Results for crystals that contain calcium: band gaps

The table below holds the band gaps of 13 crystals that contain calcium, obtained from HSE06 calculations performed in VASP. The crystal structures were relaxed beforehand with r2SCAN. The mean atomic mass requires no calculation, as the formula determines it.

| crystal | structure | band gap (eV) | mean atomic mass (u) |
|---|---|---|---|
| SrCaPd8Sn4 | I422 | 0.0 | 103.85 |
| Ca2PtGe3 | P6/mmm | 0.0 | 82.19 |
| CaZrPI | R3m | 0.0 | 72.29 |
| Ca2TeSe | P-6m2 | 3.1 | 71.68 |
| CaSn2PbO6 | Fm-3m | 3.3 | 58.07 |
| Ca2SeS | P-4m2 | 4.0 | 47.80 |
| SrCa2P2 | P-3m1 | 2.3 | 45.94 |
| Sr2CaO3 | P-3m1 | 4.9 | 43.89 |
| SrCaZr2O6 | P4/mmm | 4.9 | 40.61 |
| SrCaTi2O6 | I-42m | 3.6 | 31.94 |
| Ca2ZrTiO6 | Fm-3m | 4.0 | 31.52 |
| CaTiO3 | cubic perovskite | 3.4 | 27.19 |
| Ca2MgO3 | P-3m1 | 5.7 | 25.41 |

CaZrPI and Ca2TeSe have nearly the same mean atomic mass (72.29 u and 71.68 u) but clearly different band gaps (0.0 eV and 3.1 eV). In most cases, the band gap is smaller where the mean atomic mass is higher. Compared with CaTiO3, Sr2CaO3 has a higher mean atomic mass, 43.89 u against 27.19 u, and nevertheless a larger band gap, 4.9 eV against 3.4 eV.